This table collects calculated values of minimum optical phonon frequency, elastic constant C11, elastic constant C12 and maximum zone-centre phonon frequency without LO shift for 9 crystals of space group R3m. The calculations used SevenNet-l3i5 as implemented in SevenNet 0.13.0.

| crystal | min. optical phonon at Γ (cm⁻¹) | C11 (GPa) | C12 (GPa) | max. phonon at Γ, no LO shift (cm⁻¹) |
|---|---|---|---|---|
| YBiTeSe | 24.21 | 25.4 | 89 | 150.7 |
| SiGeSn2 | 59.00 | 73.3 | 40 | 312.0 |
| TiVSiC | 186.99 | 266.6 | 121 | 662.8 |
| InAg2AuPd | 40.49 | 100.5 | 78 | 183.5 |
| In5Sb4As | 21.39 | 58.0 | 31 | 189.7 |
| TiNbSiC | 191.20 | 238.4 | 89 | 538.5 |
| TiTaSiC | 158.70 | 241.0 | 93 | 577.3 |
| Fe2Co2Ni | 68.89 | 345.4 | 114 | 350.9 |
| TiZnCS | 88.37 | 97.9 | 58 | 756.8 |

On the whole, the crystals with the higher minimum optical phonon frequency are also those with the higher maximum zone-centre phonon frequency without LO shift. One exception is TiNbSiC. Its minimum optical phonon frequency of 191.20 cm⁻¹ exceeds the 88.37 cm⁻¹ of TiZnCS, but its maximum zone-centre phonon frequency without LO shift (538.5 cm⁻¹) is lower than that of TiZnCS (756.8 cm⁻¹). Of the crystals in the table, 4 contain carbon. Their maximum zone-centre phonon frequency without LO shift averages 633.8 cm⁻¹, against 237.4 cm⁻¹ for the others.